## Volume per atom and density across a set of crystals that contain tantalum

VASP was used with PBE to calculate volume per atom and density. The calculations cover 13 crystals that contain tantalum. The table below gives the results. The mean atomic mass is fixed by the composition. The calculations play no part in it.

```
crystal    structure  volume per atom (Å³)  density (g/cm³)  mean atomic mass (u)
LaTaTl3         R-3m                  35.8             8.66                 186.6
Ta4Mo         P4/mmm                  31.1             8.75                 163.9
ZrTa3         I4/mmm                  19.5            13.50                 158.5
LiTa3       P6_3/mmc                  17.3            13.22                 137.4
Ta2Si2Ge          Cm                  16.8             9.68                  98.1
ZrTaS4         F-43m                  16.6             6.67                  66.7
Ta3NbAl16         Cm                  16.6             5.35                  53.4
Li3Ta         I4/mmm                  16.5             5.09                  50.4
Ta5F2             Pm                  15.5            14.42                 134.7
Ta2SiN2     P6_3/mmc                  13.5            10.30                  83.6
Ta3BN3          P4mm                  11.8            11.96                  85.1
TiTa3N4        Pm-3m                  10.5            12.75                  80.8
TiTaAlWC4       Ima2                  10.4             9.75                  61.0
```

As a rule, the mean atomic mass is higher in crystals whose volume per atom is larger. Compare Ta3NbAl16 with Ta3BN3. The volume per atom is 16.6 Å³ for Ta3NbAl16 and 11.8 Å³ for Ta3BN3, so it is larger for Ta3NbAl16. The mean atomic mass is 53.4 u for Ta3NbAl16 and 85.1 u for Ta3BN3, which is lower for Ta3NbAl16.